For 7 point defects in crystals that contain silicon, we calculated the defect formation energy and maximum gap near the Fermi level with PBE, using the unnamed plane-wave code, and the results are collected in the table below.

```
crystal    crystal structure                                             defect  defect formation energy (eV)  max. gap near the Fermi level (eV)
SiO2                  P6_322          O vacancy (site 2 of 2), cell of 35 atoms                          1.06                               5.317
Mg2SiO4               spinel                Mg-on-Si antisite, cell of 56 atoms                          6.20                               4.753
Si5GeN8                   Pm  Ge-on-Si antisite (site 2 of 5), cell of 42 atoms                          2.63                               3.878
Ge2SiN4                   Cc  Si-on-Ge antisite (site 2 of 2), cell of 28 atoms                         -2.29                               2.371
Si9Ge3N16                 P1         N vacancy (site 3 of 16), cell of 27 atoms                          5.34                               1.454
Si2GeN4                I-42d                        N vacancy, cell of 27 atoms                          3.95                               1.012
Si3Sn                  P-4m2                  Li interstitial, cell of 33 atoms                          0.07                               0.204
```

The values of the maximum gap near the Fermi level span from 0.204 eV, found for the Li interstitial in Si3Sn, to 5.317 eV, found for the O vacancy in SiO2. No clear connection between the defect formation energy and the maximum gap near the Fermi level emerges from these values.